Each of the 7 crystals of space group I4mm that contain sulfur below was calculated with SevenNet-0 in SevenNet 0.13.0, and the table gives the resulting lattice parameter c, formation energy, density and mean nearest-neighbour distance. Whether every crystal listed here can actually be made is not something these calculations tell us. Some are known only on paper.

| crystal | c (Å) | formation energy (eV/atom) | density (g/cm³) | mean nearest-neighbour distance (Å) |
|---|---|---|---|---|
| Th4Se3SO4 | 14.0967 | -2.969 | 9.165 | 2.6387 |
| Th4SeS3O4 | 13.7942 | -3.028 | 8.797 | 2.6154 |
| InBiSO2 | 11.7684 | -1.024 | 7.732 | 2.4017 |
| SnPbSO2 | 11.8915 | -0.861 | 7.725 | 2.3856 |
| Sr2ScS3F | 13.7698 | -2.295 | 3.234 | 2.4451 |
| TaSbS5 | 11.0298 | -0.147 | 3.131 | 2.3515 |
| TaNbS5 | 11.5201 | -0.605 | 3.001 | 2.3208 |

Sorting by mean nearest-neighbour distance roughly sorts by lattice parameter c as well, in the same direction. Compare InBiSO2 and SnPbSO2: the mean nearest-neighbour distance is 2.4017 Å for InBiSO2 and 2.3856 Å for SnPbSO2, while the lattice parameter c is 11.7684 Å and 11.8915 Å. So here the larger mean nearest-neighbour distance goes with the smaller lattice parameter c. No crystal here has a lattice parameter c above that of Th4Se3SO4, which is 14.0967 Å, and none has one below that of TaSbS5, which is 11.0298 Å.